The Fermi velocity and density of states near the Fermi level of crystals that contain cadmium

For 6 crystals that contain cadmium we tabulate the Fermi velocity and density of states near the Fermi level. These are computed results, obtained with WC using Elk. The crystal structures had been relaxed beforehand with a different method, PBE. The mean atomic mass is simply read off from the formula of each crystal, not obtained from the calculations.

```
crystal           mean Fermi velocity (×10⁵ m/s)  DOS within 0.2 eV of the Fermi level (states/eV per atom)  mean atomic mass (u)
TiCd (P4/nmm)                               3.57                                                      0.616                    80
SrCd (CsCl type)                            5.53                                                      0.748                   100
ZrCd (P4/nmm)                               4.02                                                      0.729                   102
MnCdTe2 (P4/mmm)                            5.75                                                      0.312                   106
Cd2BiCl (P-6m2)                             4.81                                                      0.271                   117
HfCd (P4/nmm)                               4.50                                                      0.572                   145
```

The mean atomic mass and the density of states near the Fermi level tend to move in opposite directions: a higher mean atomic mass mostly goes with a lower density of states near the Fermi level. The trend does not hold for SrCd and TiCd. Although the mean atomic mass of SrCd is higher (100 u against 80 u), its density of states near the Fermi level of 0.748 states/eV per atom is higher than the 0.616 states/eV per atom of TiCd. The density of states near the Fermi level ranges from 0.271 states/eV per atom for Cd2BiCl up to 0.748 states/eV per atom for SrCd. Consider TiCd 0.616 states/eV per atom, ZrCd 0.729 states/eV per atom, HfCd 0.572 states/eV per atom. A single element moves down its group here, yet the density of states near the Fermi level follows no steady trend.